Table of band gap and lattice parameter c for crystals of space group I-42d that contain nitrogen

The following values of band gap and lattice parameter c were obtained from PBE calculations in GPAW for 11 crystals of space group I-42d that contain nitrogen.

| crystal | band gap (eV) | c (Å) |
|---|---|---|
| SiGeN2 | 0.00 | 7.6686 |
| GeSnN2 | 0.00 | 7.6187 |
| Ge2SnN4 | 0.81 | 7.1361 |
| Si2PbN4 | 0.84 | 7.0537 |
| MgSnN2 | 1.00 | 9.6308 |
| InAlN2 | 1.30 | 9.2850 |
| AgPN2 | 1.87 | 7.5633 |
| TiSi2N4 | 2.09 | 6.5604 |
| MgHfN2 | 2.50 | 9.7187 |
| MgSiN2 | 3.47 | 8.1020 |
| LiPN2 | 3.81 | 7.3106 |

The lattice parameter c and the band gap show no clear relation in this table. The 3 crystals that contain germanium have a mean band gap of 0.27 eV, while the others have a mean of 2.11 eV.